### Table of minimum direct gaps for crystals that contain scandium

For 8 crystals that contain scandium we calculated the minimum direct gaps with TPSS, using VASP, and the results are collected in the following table. The geometries were not relaxed in this step, but earlier with PBE. The mean atomic mass simply follows from each formula and does not come from the calculations. Calculations of this kind do not show whether all of these crystals can actually be made, and some of them exist only on paper.

| crystal | structure | mean atomic mass (u) | minimum direct gap (eV) |
|---|---|---|---|
| LaY2ScO6 | P3m1 | 46 | 3.96 |
| Sc2ZnO4 | R3m | 31 | 3.00 |
| ScAlBi2O6 | R3 | 59 | 3.64 |
| ScIn3O6 | R3 | 49 | 2.18 |
| ScAlIn2N4 | P4mm | 45 | 0.82 |
| ScAlN2 | Pna2_1 | 25 | 3.14 |
| ScAl3O6 | Cm | 22 | 4.48 |
| ScAlN2 | I4_1/amd | 25 | 1.08 |

We see no clear link between the minimum direct gap and the mean atomic mass among these crystals. If we split the table, the 5 crystals that contain oxygen come to a mean minimum direct gap of 3.45 eV, compared with 1.68 eV for the others.